**Density of states near the Fermi level and change in volume per atom of point defects in crystals that contain tantalum, calculated values**

Below are 16 point defects in crystals that contain tantalum with their density of states near the Fermi level and change in volume per atom. The values were calculated with PBEsol, using VASP.

```
crystal     crystal structure                      defect  DOS within 0.4 eV of the Fermi level (states/eV per atom)  change in volume (%)
Ba2TiTaO6              P4/mmm                     16.7% N                                                      0.002                   1.7
ScTaC2                   R-3m  Pb-doped, cell of 28 atoms                                                      0.244                   2.8
ZrTa5C6                 P-3m1  Se-doped, cell of 48 atoms                                                      0.276                   2.4
Ta3Nb3B4C2              P-3m1   O-doped, cell of 36 atoms                                                      0.278                   0.5
TaNbCN                    P-6                     11.1% P                                                      0.280                   2.3
ZrTa2C3                 P-3m1   N-doped, cell of 36 atoms                                                      0.281                  -0.3
TiTa3C4                  C2/m                     12.5% S                                                      0.286                   5.5
TiTa2NbC4                P2/m                     6.25% B                                                      0.318                   0.5
TaSiC2                   P3m1                     5.56% P                                                      0.333                   2.2
HfTa4Nb2C7                R3m                     14.3% P                                                      0.382                   6.2
TaNbC                    P3m1                     11.1% V                                                      0.391                  -1.2
TaNi2                  I4/mmm                    11.1% Ti                                                      0.486                  -0.6
Ta2Al5Ag               P4/mmm  Ga-doped, cell of 32 atoms                                                      0.516                  -0.1
Ta4SeS                   P4mm  Te-doped, cell of 24 atoms                                                      0.551                   7.2
TaVH                       Cm                      25% Nb                                                      0.623                  -0.1
TaRuWMo                 F-43m  Au-doped, cell of 32 atoms                                                      0.762                   0.8
```

Across these crystals, the density of states near the Fermi level says little about the change in volume per atom. Of the crystals in the table, Au-doped TaRuWMo has the highest density of states near the Fermi level, 0.762 states/eV per atom, and Ba2TiTaO6 with 16.7% N the lowest density of states near the Fermi level, 0.002 states/eV per atom.